## Calculated work function and density of states near the Fermi level of films that contain copper

Listed here are 8 films that contain copper with their work function and density of states near the Fermi level. The values come from calculations with PBE, run in SIESTA 5.4.2. Structural relaxation preceded these calculations and was done with PBEsol.

| crystal | crystal structure | film | work function (eV) | DOS within 0.2 eV of the Fermi level (states/eV per atom) |
|---|---|---|---|---|
| MnCu2Sn(100) | Ama2 | 4.3 Å | 4.212 | 0.549 |
| AlInCu(110) | Fmmm | 6.6 Å | 4.003 | 0.366 |
| MgSc2Cu3Si3(10-10) | – | 11 Å, Mg at the surface | 3.634 | 0.449 |
| CoCu3Sn4(10-10) | P-3m1 | 3.5 Å | 4.196 | 0.572 |
| TlCu2Se2(101) | I4/mmm | 7.3 Å | 5.239 | 0.390 |
| CoCu3(001) | C2/c | 7.0 Å | 4.320 | 0.838 |
| Al2CuRu(110) | Cmme | 4.3 Å | 4.484 | 0.509 |
| CuAg2Sn(010) | P2_1/m | 9.1 Å | 4.385 | 0.270 |

No clear relation between work function and density of states near the Fermi level appears in this table. The density of states near the Fermi level ranges from 0.270 states/eV per atom for CuAg2Sn(010) to 0.838 states/eV per atom for CoCu3(001).